### Calculated minimum optical phonon frequency and volume per atom across crystals of space group I-4m2

The values of minimum optical phonon frequency and volume per atom in the table come from PBEsol calculations in Quantum ESPRESSO on 14 crystals of space group I-4m2.

```
crystal     min. optical phonon at Γ (cm⁻¹)  volume per atom (Å³)
Si2C3                                   223                 9.383
AlGa2N3                                 172                11.078
Al2GaAsN2                               117                14.133
AlB2SbP2                                128                16.430
SrLiGaP2                                 83                19.187
Al2CuAsS2                                74                19.564
SiGe9                                    61                22.480
Ga3SbAs2                                 56                24.569
Al3SbAs2                                 68                24.857
ZnCd2Se3                                 40                26.163
AlIn4As5                                 43                27.045
Al2InSb2As                               44                28.519
In3SbAs2                                 39                30.251
ZnCd2Te3                                 34                32.116
```

Of all entries, Si2C3 has the highest minimum optical phonon frequency, at 223 cm⁻¹, and ZnCd2Te3 has the lowest, at 34 cm⁻¹. A larger volume per atom tends to go with a lower minimum optical phonon frequency in this set.

One exception involves Al2InSb2As and ZnCd2Se3. The volume per atom of Al2InSb2As is larger (28.519 Å³ against 26.163 Å³), but its minimum optical phonon frequency is higher (44 cm⁻¹ against 40 cm⁻¹). The 3 crystals that contain indium have a mean minimum optical phonon frequency of 42 cm⁻¹, the others one of 96 cm⁻¹. In Al3SbAs2 68 cm⁻¹, Ga3SbAs2 56 cm⁻¹, In3SbAs2 39 cm⁻¹, each step down the group lowers the minimum optical phonon frequency.